Please find below the density, Young's modulus and transverse speed of sound of 8 crystals of space group C2/m, which I calculated with PET-MAD-S 1.6 in UPET.

| crystal | density (g/cm³) | Young's modulus (GPa) | transverse speed of sound (km/s) |
|---|---|---|---|
| Rb12IBr10Cl | 3.8 | 28 | 1.72 |
| Cs2LiGaH4F2 | 3.8 | 30 | 1.77 |
| Cu5AuSn6 | 8.7 | 75 | 1.78 |
| Hf3As4 | 9.2 | 152 | 2.61 |
| Na2AlCoO4 | 4.4 | 247 | 4.84 |
| TaMoC2 | 11.6 | 344 | 3.40 |
| Hf3Ti2N5 | 10.7 | 348 | 3.61 |
| ZrTa4C5 | 12.7 | 371 | 3.42 |

The Young's modulus and the density tend to rise together: crystals with a higher Young's modulus mostly show a higher density. This does not hold for Na2AlCoO4 and Cu5AuSn6. The Young's modulus of Na2AlCoO4 is higher, at 247 GPa against 75 GPa, but its density is lower, at 4.4 g/cm³ against 8.7 g/cm³.